Mean nearest-neighbour distance and minimum direct gap of crystals of space group R-3m that contain nitrogen from calculation

The mean nearest-neighbour distance and minimum direct gap in this table belong to 15 crystals of space group R-3m that contain nitrogen and result from calculations with LDA in Quantum ESPRESSO. You do not need a calculation for the mean atomic mass, since the formula already gives it.

| crystal | mean nearest-neighbour distance (Å) | minimum direct gap (eV) | mean atomic mass (u) |
|---|---|---|---|
| GaInN2 | 2.168 | 0.6 | 53 |
| Ba2NCl | 2.866 | 0.8 | 81 |
| ZrGe5N8 | 1.931 | 1.0 | 40 |
| HfGe5N8 | 1.929 | 1.1 | 47 |
| Ge5SnN8 | 1.930 | 1.5 | 42 |
| Sr2IN | 2.793 | 1.8 | 79 |
| YAlN2 | 2.185 | 2.0 | 36 |
| Sc2AlInN4 | 2.169 | 2.0 | 36 |
| SiGe5N8 | 1.893 | 2.2 | 36 |
| YGaN2 | 2.230 | 2.2 | 47 |
| YInN2 | 2.350 | 2.2 | 58 |
| CdCN2 | 1.503 | 2.4 | 38 |
| SrCN2 | 1.565 | 4.1 | 32 |
| CaCN2 | 1.522 | 4.1 | 20 |
| MgCN2 | 1.459 | 4.5 | 16 |

MgCN2 has the largest minimum direct gap in the table, 4.5 eV, and GaInN2 has the smallest, 0.6 eV. Sort the table by minimum direct gap, and the mean atomic mass mostly decreases along it. Compare YInN2 and ZrGe5N8: the minimum direct gap is 2.2 eV for YInN2 and 1.0 eV for ZrGe5N8, while the mean atomic mass is 58 u and 40 u. So YInN2 has the larger minimum direct gap but a higher mean atomic mass. Averaged over the 4 crystals that contain carbon, the minimum direct gap comes to 3.8 eV. The other crystals give a mean of 1.6 eV.